### Tabulated band gaps of crystals that contain hydrogen

For 20 crystals that contain hydrogen, the band gaps were calculated with PBE in FLEUR MaX-R8.1. The values are collected in the following table. The crystal structures used in these calculations had previously been relaxed with PBEsol. The mean atomic mass in the table is not a calculated result but follows directly from the chemical formula.

| crystal | mean atomic mass (u) | band gap (eV) |
|---|---|---|
| Mg3SbH3 (Pm-3m) | 28.24 | 1.427 |
| BaH2 (Pnma) | 46.45 | 2.759 |
| BaCuH3 (cubic perovskite) | 40.78 | 0.000 |
| MoH (P4_2/mmc) | 48.48 | 0.000 |
| La2HSe2I (Pmm2) | 93.94 | 0.194 |
| Cs2LiGaH4F2 (C2/m) | 38.45 | 2.578 |
| Ba3ReH7 (P6_3/mmc) | 55.02 | 0.372 |
| BaH2 (P6_3/mmc) | 46.45 | 1.880 |
| NaHF2 (R-3m) | 15.50 | 6.967 |
| Sr2HN (R-3m) | 47.56 | 1.831 |
| CeY2H9 (P-3m1) | 27.25 | 0.000 |
| CaGaSiH (P3m1) | 34.72 | 0.158 |
| CePrH4 (R-3m) | 47.51 | 0.000 |
| CaAlSiH (P3m1) | 24.04 | 0.239 |
| MgAlHC (P4/mmm) | 16.08 | 0.000 |
| Na2HCl (R-3m) | 20.61 | 4.054 |
| MgGaHC (P4/mmm) | 26.76 | 0.000 |
| NaLi3H4 (Pm-3m) | 5.98 | 3.474 |
| ZrHgH6 (R-3m) | 37.23 | 0.000 |
| CeLu2H9 (P-3m1) | 41.59 | 0.000 |

Within this set, the band gap does not follow the mean atomic mass in any clear way. The mean band gap is 4.832 eV among the 3 crystals that contain sodium and 0.673 eV among the others.